Gathered in the table are 8 films with (010) faces, together with their ionisation energy, band gap and electron affinity as calculated with GPAW 26.7.0 using PBE+D3(BJ). The geometries entering these calculations stem from an earlier relaxation with PBEsol.

| crystal | crystal structure | film | ionisation energy (eV) | band gap (eV) | electron affinity (eV) |
|---|---|---|---|---|---|
| Al3GaP4(010) | Cm | 5.8 Å | 5.653 | 1.2 | 4.413 |
| GeSnO4(010) | Cmmm | 6.6 Å | 7.504 | 1.3 | 6.183 |
| Ga2AsP(010) | Cm | 5.9 Å | 5.462 | 1.0 | 4.508 |
| MgGeAs2(010) | Pna2_1 | 8.4 Å | 5.209 | 1.1 | 4.092 |
| NaHO(010) | P2_1/m | 8.4 Å | 4.239 | 2.7 | 1.525 |
| AlIn4Sb3As2(010) | Cm | 8.9 Å | 4.633 | 1.0 | 3.671 |
| Si2GeN4(010) | P2_1/m | 5.9 Å | 6.168 | 1.7 | 4.476 |
| Al4AsP3(010) | Cm | 9.8 Å | 5.606 | 0.9 | 4.689 |

The highest ionisation energy in the set belongs to GeSnO4(010) (7.504 eV), and the lowest to NaHO(010) (4.239 eV). On the whole, the electron affinity and the ionisation energy rise together: where the electron affinity is larger, the ionisation energy is usually higher too.

A counterexample is provided by Ga2AsP(010), whose electron affinity is larger than that of Al3GaP4(010) (4.508 eV against 4.413 eV) while its ionisation energy is lower (5.462 eV against 5.653 eV). A further exception is found in Al4AsP3(010) and Si2GeN4(010): Al4AsP3(010) has the larger electron affinity (4.689 eV against 4.476 eV), yet its ionisation energy of 5.606 eV is lower than the 6.168 eV of Si2GeN4(010). For the 3 crystals that contain germanium, the mean ionisation energy comes to 6.294 eV, and for the remaining crystals to 5.119 eV.